**Exercise: band gaps for a set of crystals that contain zinc**

For this exercise, the band gaps of 7 crystals that contain zinc were calculated with HSE06, using VASP, and collected in the table below. The structures used here had first been relaxed with a different method, PBEsol. The mean atomic mass in the table was not a result of the calculations but followed directly from the formula.

| crystal | band gap (eV) | mean atomic mass (u) |
|---|---|---|
| Ti6ZnSn (P-6m2) | 0.00 | 58.91 |
| Zn2BeHgTe2Se2 (Pmm2) | 1.19 | 94.19 |
| ZnCdO2 (Cmmm) | 1.57 | 52.45 |
| Zn2Cd2Te3Se (C2) | 1.76 | 102.17 |
| ZnSiO3 (Pnma) | 5.80 | 28.29 |
| ZnF2 (rutile) | 6.07 | 34.46 |
| Ca3ZnF8 (Cmmm) | 7.97 | 28.13 |

Reading down the column, we found the largest band gap for Ca3ZnF8 (7.97 eV) and the smallest band gap for Ti6ZnSn (0.00 eV). Crystals with a larger band gap mostly had a lower mean atomic mass, though the tendency was not strict. Comparing Zn2Cd2Te3Se with Ti6ZnSn gave a counterexample. The band gap of Zn2Cd2Te3Se, 1.76 eV, was larger than that of Ti6ZnSn, 0.00 eV, whereas its mean atomic mass, 102.17 u, was higher than the 58.91 u found for Ti6ZnSn.